**Computed work function and density of states near the Fermi level of sheets that contain selenium**

The table below lists the work function and density of states near the Fermi level of 8 sheets that contain selenium, calculated with MS2 in GPAW 26.7.0. These values refer to structures relaxed beforehand with PBE+D3(BJ).

```
crystal                        form  work function (eV)  DOS within 0.2 eV of the Fermi level (states/eV per atom)
NbSe2                      5 layers               5.732                                                        0.8
TiSnSe2S2                  2 layers               5.990                                                        0.2
Hf3TaSe5S3                 2 layers               5.229                                                        0.3
TiSe2                  single layer               5.357                                                        0.3
HfTeSe                     2 layers               4.956                                                        0.2
TiSeS                      3 layers               5.476                                                        0.2
TaSe2       turned 180°, Se over Ta               5.551                                                        0.8
VSn2Se4S2              single layer               5.778                                                        0.2
```

The density of states near the Fermi level does not follow the work function in any recognisable pattern here. The largest work function in the table belongs to TiSnSe2S2 (5.990 eV), and the smallest to HfTeSe (4.956 eV).